### Minimum optical phonon frequency and band gap of crystals that contain lead

The table below lists the minimum optical phonon frequency and band gap of 7 crystals that contain lead. All values were calculated with PBE in GPAW.

\begin{tabular}{lrrr}
\hline
crystal & structure & min. optical phonon at Γ (cm⁻¹) & band gap (eV) \\
\hline
SrTi2PbO6 & Pmm2 & 74 & 2.3 \\
Si6SnPb & P-42m & 59 & 0.0 \\
MgPbTeSe & R3m & 57 & 0.5 \\
NiPb2 & Pnnm & 32 & 0.0 \\
HgPbTe2 & R3m & 14 & 0.3 \\
SnPb2Se2S & P3m1 & 14 & 0.2 \\
PbTiO3 & cubic perovskite & -178 & 1.6 \\
\hline
\end{tabular}

In this table, the minimum optical phonon frequency and the band gap do not seem to be related in any clear way. When you read the table, look out for negative numbers. They stand for imaginary frequencies, and an imaginary frequency means the structure is not stable as it is.